Using GPAW at the r2SCAN level, we calculated the minimum direct gaps of 13 crystals of two elements. The table summarizes the results. The crystal structures were relaxed beforehand with PBEsol. Unlike the other columns, the mean atomic mass comes directly from the formula, not from the calculations.

```
crystal,minimum direct gap (eV),mean atomic mass (u)
Si5Ge3 (Amm2),0.812,45
Na2Se (antifluorite),2.661,42
GeSe2 (I-42d),2.114,77
AgCl (rock salt),3.751,72
BAs (wurtzite),2.464,43
CsI (CsCl type),4.638,130
NaS (P6_3/mmc),1.665,28
AlSb (zinc blende),2.083,74
FeS2 (Pa-3),0.686,40
Y2O3 (R-3c),5.242,45
Mn3O4 (Fdd2),1.119,33
MgO (rock salt),5.687,20
GaP (zinc blende),2.501,50
```

With 5.687 eV, MgO shows the largest minimum direct gap. FeS2 shows the smallest, with 0.686 eV. Across these crystals, the minimum direct gap does not follow the mean atomic mass in any evident way. A mean minimum direct gap of 4.016 eV is found for the 3 crystals that contain oxygen, against 2.337 eV for all others.